Each of the 10 crystals of three elements in the table has its Debye temperature, elastic constant C33, bulk modulus and minimum optical phonon frequency from a calculation with MACE-MPA-0, run in MACE.

| crystal | structure | elastic Debye temperature (K) | C33 (GPa) | bulk modulus (GPa) | min. optical phonon at Γ (cm⁻¹) |
|---|---|---|---|---|---|
| Fe2NiPt | I4/mmm | 365 | 275 | 186.2 | 143 |
| GaIn6P7 | R3 | 292 | 124 | 69.8 | 71 |
| AlCu2Ag2 | R3m | 267 | 163 | 96.0 | 48 |
| CoNi3Ag4 | R3m | 300 | 195 | 123.2 | 32 |
| ScCo4Si | P-6m2 | 448 | 272 | 160.9 | 63 |
| ScIn3O6 | P-3m1 | 407 | 197 | 147.0 | −75 |
| NbCo6Mo | P-6m2 | 490 | 416 | 233.2 | 124 |
| AlGa4As5 | R3m | 307 | 130 | 68.5 | 42 |
| TiWSi4 | P4/nmm | 586 | 422 | 188.3 | 87 |
| HfCrN2 | P4/mmm | 468 | 436 | 223.4 | 116 |

Crystals with a higher minimum optical phonon frequency mostly have a higher bulk modulus as well. The tendency does not hold for GaIn6P7 and ScIn3O6. The minimum optical phonon frequency of GaIn6P7 is higher (71 cm⁻¹ against −75 cm⁻¹), but its bulk modulus is lower (69.8 GPa against 147.0 GPa). Fe2NiPt has the highest minimum optical phonon frequency in the table, 143 cm⁻¹, and ScIn3O6 has the lowest, at −75 cm⁻¹. A negative value in the frequency column is an imaginary frequency by convention. It indicates that this form of the structure is not stable.